Band gaps of crystals that contain platinum

We calculate the band gaps of 9 crystals that contain platinum with GLLB-SC, using GPAW, and collect the results below. These calculations use structures previously relaxed with r2SCAN+D3(BJ). The calculations do not produce the mean atomic mass. The formula determines it.

| crystal | structure | mean atomic mass (u) | band gap (eV) |
|---|---|---|---|
| HfPtSe2S2 | P3m1 | 99.3 | 1.142 |
| Pt2SnSe3S3 | P3m1 | 93.6 | 0.871 |
| TiPt2Se4S2 | Cm | 90.9 | 0.761 |
| Pt2Sn2SeS7 | Cm | 77.6 | 1.601 |
| PtO2 | CdI2 type | 75.7 | 2.396 |
| PtSn3Se2S6 | Cm | 75.1 | 1.311 |
| PtSn2S6 | C2/m | 69.4 | 2.129 |
| Zr2PtS6 | P-31m | 63.3 | 2.106 |
| Zr4HfPtS12 | C2/m | 62.4 | 1.871 |

At 2.396 eV, the band gap of PtO2 is the largest in the set. TiPt2Se4S2 has the smallest, 0.761 eV. In general, where the band gap is larger, the mean atomic mass is lower. PtO2 and Zr4HfPtS12 go the other way. PtO2 has the larger band gap, 2.396 eV against 1.871 eV, and still its mean atomic mass is higher, 75.7 u against 62.4 u. The 5 crystals that contain selenium have a mean band gap of 1.137 eV, the others 2.125 eV.